Below are band gap, surface energy and density of states near the Fermi level for 10 films that contain gallium. The values were computed with PBEsol, using SIESTA.

```
crystal,crystal structure,film,band gap (eV),surface energy (J/m²),DOS within 0.2 eV of the Fermi level (states/eV per atom)
GaNi2As(010),Pmc2_1,17.0 Å,0.0,1.78,0.380
Lu2MgGa(110),Heusler,7.5 Å,0.0,1.21,0.748
TaGa3(100),I4/mmm,3.8 Å,0.0,1.83,0.877
GaRu3(0001),P6_3/mmc,4.3 Å,0.0,2.03,1.130
SrZnGaPt(11-20),R3m,6.5 Å,0.0,1.16,0.361
Ga2Cu(110),antifluorite,6.1 Å,0.0,1.20,0.423
VGaC2(11-20),P3m1,8.4 Å,0.0,1.64,0.377
MnGa(001),P2_13,9.4 Å,0.0,1.64,0.785
GaCu2Bi(11-20),P-6m2,8.1 Å,0.0,0.86,0.532
GaInBiSb(11-20),R3m,6.8 Å,0.0,0.42,0.092
```

As a tendency, surface energy is higher in crystals whose density of states near the Fermi level is higher. One exception: Lu2MgGa(110), with density of states near the Fermi level 0.748 states/eV per atom, has a surface energy of 1.21 J/m², while GaNi2As(010), with density of states near the Fermi level 0.380 states/eV per atom, has 1.78 J/m². So Lu2MgGa(110) has the higher density of states near the Fermi level but its surface energy is lower. The same departure occurs for GaCu2Bi(11-20) relative to VGaC2(11-20): with density of states near the Fermi level at 0.532 states/eV per atom against 0.377 states/eV per atom, the surface energy of GaCu2Bi(11-20) is lower, at 0.86 J/m² against 1.64 J/m². The surface energy of GaRu3(0001), 2.03 J/m², is the highest in the table. That of GaInBiSb(11-20), 0.42 J/m², is the lowest.